# A computational survey of distance to the site's neighbours, density of states near the Fermi level and change in volume per atom in point defects in crystals that contain strontium

This table collects r2SCAN results for the distance to the site's neighbours, density of states near the Fermi level and change in volume per atom of 9 point defects in crystals that contain strontium. I performed the calculations with the unnamed plane-wave code.

```json
[
  {"crystal": "SrPt2Si", "crystal structure": "P6_222", "defect": "Ca-doped, cell of 36 atoms", "mean distance to neighbours (Å)": 3.499, "DOS within 0.4 eV of the Fermi level (states/eV per atom)": 0.36, "change in volume (%)": -0.5},
  {"crystal": "Sr2InPd2", "crystal structure": "C2/c", "defect": "25% Pb", "mean distance to neighbours (Å)": 2.849, "DOS within 0.4 eV of the Fermi level (states/eV per atom)": 0.44, "change in volume (%)": 0.7},
  {"crystal": "SrPtSb", "crystal structure": "P-6m2", "defect": "12.5% Sn, +0.75% biaxial strain in the (0001) plane", "mean distance to neighbours (Å)": 2.612, "DOS within 0.4 eV of the Fermi level (states/eV per atom)": 0.44, "change in volume (%)": 0.6},
  {"crystal": "SrPd2As2", "crystal structure": "P4/mmm", "defect": "Zn-doped, cell of 30 atoms", "mean distance to neighbours (Å)": 2.587, "DOS within 0.4 eV of the Fermi level (states/eV per atom)": 0.31, "change in volume (%)": 1.1},
  {"crystal": "SrCu2O3", "crystal structure": "Pmmn", "defect": "La-doped, cell of 48 atoms", "mean distance to neighbours (Å)": 2.559, "DOS within 0.4 eV of the Fermi level (states/eV per atom)": 0.31, "change in volume (%)": 0.0},
  {"crystal": "Sr2AlGa3Au4", "crystal structure": "C222", "defect": "Pd-doped, cell of 30 atoms", "mean distance to neighbours (Å)": 2.535, "DOS within 0.4 eV of the Fermi level (states/eV per atom)": 0.43, "change in volume (%)": -0.5},
  {"crystal": "Sr2TiNbO6", "crystal structure": "P4/mmm", "defect": "Co-doped, cell of 40 atoms", "mean distance to neighbours (Å)": 2.055, "DOS within 0.4 eV of the Fermi level (states/eV per atom)": 0.15, "change in volume (%)": 0.2},
  {"crystal": "SrCuO2", "crystal structure": "P4/mmm", "defect": "Ga-doped, cell of 32 atoms", "mean distance to neighbours (Å)": 1.916, "DOS within 0.4 eV of the Fermi level (states/eV per atom)": 0.15, "change in volume (%)": 0.8},
  {"crystal": "SrNi4O8", "crystal structure": "R-3m", "defect": "25% Co", "mean distance to neighbours (Å)": 1.885, "DOS within 0.4 eV of the Fermi level (states/eV per atom)": 0.39, "change in volume (%)": -3.5}
]
```

Zn-doped SrPd2As2 shows the largest change in volume per atom in the table, 1.1 %, while SrNi4O8 with 25% Co shows the smallest, -3.5 %. The change in volume per atom does not follow the density of states near the Fermi level in any clear way here.